Each row of the table is one of 14 point defects in crystals that contain hafnium, and the columns give its substitution energy and maximum gap near the Fermi level. The numbers were calculated in SIESTA 5.4.2 with PBE.

| crystal | crystal structure | defect | substitution energy (eV) | max. gap near the Fermi level (eV) |
|---|---|---|---|---|
| HfPtSe2S2 | Imm2 | Al-doped, cell of 24 atoms | 2.08 | 0.29 |
| Li2HfWO6 | R3 | Pd-doped, cell of 40 atoms | 5.36 | 0.63 |
| Ba2HfPbO6 | P4/mmm | Sb-doped, cell of 40 atoms | -1.84 | 0.67 |
| HfGe5N8 | Pm | S-doped, cell of 28 atoms | 1.78 | 0.78 |
| Hf3N4 | I-43d | C-doped, cell of 28 atoms | 3.46 | 0.80 |
| Zr3Hf3N4O6 | Cm | Si-doped, cell of 32 atoms | 6.42 | 0.87 |
| HfZnCu2S4 | I-4 | Ag-doped, cell of 32 atoms | 0.27 | 1.36 |
| Ca2ZrHfS6 | R3 | Se-doped, cell of 30 atoms | 0.36 | 1.47 |
| HfSnO4 | Cmmm | Cl-doped, cell of 24 atoms | 3.13 | 1.51 |
| ZrHfO4 | Cmmm | Ti-doped, cell of 24 atoms | 1.51 | 2.62 |
| Zr3HfO8 | I-42m | N-doped, cell of 24 atoms | 5.16 | 2.66 |
| Ba3Zr2HfO9 | P4/mmm | Pb-doped, cell of 30 atoms | 4.42 | 3.28 |
| Ba2SrHf3O9 | Cmmm | F-doped, cell of 30 atoms | 1.17 | 3.57 |
| Sr2ZrHfO6 | I4/m | F-doped, cell of 30 atoms | 1.27 | 3.90 |

We see no clear connection between the maximum gap near the Fermi level and the substitution energy of these crystals. The maximum gap near the Fermi level is almost the same for Ti-doped ZrHfO4 (2.62 eV) and N-doped Zr3HfO8 (2.66 eV), yet the substitution energy differs clearly, 1.51 eV against 5.16 eV. Defect energies in this set are for neutral defects, with atoms exchanged with the pure elements.